**Values of minimum direct gap and ionisation energy in a set of films that contain sulfur**

All entries in the table come from r2SCAN calculations in VASP and give the minimum direct gap and ionisation energy of 7 films that contain sulfur.

| crystal | crystal structure | film | minimum direct gap (eV) | ionisation energy (eV) |
|---|---|---|---|---|
| ScTlS2(11-20) | P6_3/mmc | 9.3 Å | 1.692 | 4.524 |
| NaBiS2(11-20) | R-3m | 4.1 Å | 2.869 | 5.071 |
| Ga2GeS(110) | I-42d | 7.9 Å | 1.403 | 5.115 |
| NaHS(010) | P2_1/m | 9.0 Å | 3.884 | 5.674 |
| HgS(10-10) | wurtzite | 10.8 Å | 0.709 | 5.745 |
| Cd4Te2SeS(11-20) | R3m | 8.8 Å | 1.771 | 5.769 |
| TaTlS3(010) | Pnma | 3.5 Å | 1.597 | 6.595 |

Values of ionisation energy range from 4.524 eV for ScTlS2(11-20) to 6.595 eV for TaTlS3(010). Knowing the minimum direct gap of a crystal here says little about its ionisation energy.